### The ionisation energy and minimum direct gap of films with (100) faces that contain oxygen

The ionisation energy and minimum direct gap of 15 films with (100) faces that contain oxygen were computed with r2SCAN. GPAW 26.7.0 was used for all runs, and the table shows the results.

```
crystal,crystal structure,film,ionisation energy (eV),minimum direct gap (eV)
HfSiO4(100),P-42_1m,4.5 Å,8.49,5.83
Al2O3(100),C2/m,11.6 Å,7.23,5.46
YClO(100),P4/nmm,5.8 Å,6.25,4.68
HfO2(100),Pca2_1,5.2 Å,7.71,4.58
HfTiO4(100),I-4m2,3.9 Å,7.53,4.44
SnSiO4(100),P-42_1m,4.5 Å,8.32,3.42
GeO2(100),rutile,6.6 Å,8.88,3.06
HfSnO4(100),P2_1/m,11.3 Å,7.20,2.77
Na3BiO4(100),I-42m,5.2 Å,6.06,2.25
Sr2MgWO6(100),I4/m,11.1 Å,5.58,2.17
SnO2(100),Pbcn,7.1 Å,8.30,1.97
NaSbO3(100),Pnma,5.5 Å,6.37,1.90
RbO(100),Immm,6.2 Å,2.12,1.27
ZrSeO(100),P4/nmm,5.5 Å,5.10,1.15
CuBiSeO(100),P4/nmm,7.8 Å,4.33,0.75
```

Crystals with a larger minimum direct gap mostly have a higher ionisation energy as well. Compare YClO(100) with SnO2(100). The minimum direct gap is 4.68 eV for YClO(100) and 1.97 eV for SnO2(100). The ionisation energy is 6.25 eV for YClO(100) and 8.30 eV for SnO2(100), so it is lower for the crystal with the larger minimum direct gap.

The 4 crystals that contain hafnium have a mean minimum direct gap of 4.41 eV. The others have a mean of 2.55 eV. Of all crystals in the table, HfSiO4(100) has the largest minimum direct gap and CuBiSeO(100) the smallest.